### Values of work function and maximum atomic spin moment for films with (111) faces

The table below lists the work function and maximum atomic spin moment of 8 films with (111) faces, calculated with LDA in SIESTA. The calculations start from structures previously relaxed with PBE.

```
crystal         crystal structure                    film  work function (eV)  max. spin moment of an atom (μB)
VAg3(111)              Cu3Au type                   9.5 Å               4.573                             3.009
Ga2Fe3Ni3(111)                  –  8 Å, Ni at the surface               4.848                             2.431
FeNi3(111)             Cu3Au type                   8.2 Å               5.076                             2.971
Ni(111)                       fcc                   8.1 Å               5.142                             0.652
Mn3Ga2Fe3(111)                  –  8 Å, Mn at the surface               4.542                             3.218
Fe(111)                       bcc                   8.2 Å               3.811                             2.924
Ga2Fe3Pt3(111)                  –  8 Å, Pt at the surface               5.132                             2.566
Ni3Pt(111)             Cu3Au type                   6.3 Å               5.316                             0.769
```

Of the crystals listed, Mn3Ga2Fe3(111) has the largest maximum atomic spin moment, at 3.218 μB, and Ni(111) has the smallest, at 0.652 μB. There is a general tendency for the work function to be smaller when the maximum atomic spin moment is larger. The tendency does not hold for VAg3(111) and Fe(111): VAg3(111) has the larger maximum atomic spin moment of the two, 3.009 μB against 2.924 μB, but its work function, 4.573 eV, is larger than that of Fe(111), 3.811 eV. A similar maximum atomic spin moment, 2.971 μB for FeNi3(111) and 2.924 μB for Fe(111), does not imply a similar work function here, since the values are 5.076 eV and 3.811 eV.